# Crystals that contain gallium: formation energy and Young's modulus

Listed here are 13 crystals that contain gallium together with their formation energy and Young's modulus, each obtained from a SevenNet-l3i5 calculation in SevenNet.

```
crystal,formation energy (eV/atom),Young's modulus (GPa)
Al4Ga8C3 (C2),0.2035,41
Ga5BiSb4 (R3m),-0.0926,39
GaIn5Sb5P (Cm),-0.1323,41
AlGa3Sb2As2 (P-4m2),-0.2322,61
AlGaIn3N5 (Cm),-0.3066,167
SrZn2Ga2 (P4/nmm),-0.3644,42
Al5GaSbAs5 (Pm),-0.4079,75
GaN (zinc blende),-0.5065,229
Na3Sc3Ga2N6 (P-6),-0.5773,110
ScGaN2 (P3m1),-1.0342,135
AlGaO3 (cubic perovskite),-1.5519,126
AlGaCu2O4 (P312),-1.7030,166
Mg2Ga3InO8 (R-3m),-2.0437,172
```

On the whole, the formation energy runs against the Young's modulus. Where the Young's modulus is higher, the formation energy is usually lower. Not every pair follows it, however. For AlGaIn3N5 the Young's modulus is 167 GPa and for Na3Sc3Ga2N6 it is 110 GPa, so AlGaIn3N5 has the higher Young's modulus, but its formation energy of −0.3066 eV/atom is higher than the −0.5773 eV/atom found for Na3Sc3Ga2N6. No crystal here exceeds Al4Ga8C3 in formation energy, and none falls below Mg2Ga3InO8, whose value of −2.0437 eV/atom compares with 0.2035 eV/atom for Al4Ga8C3.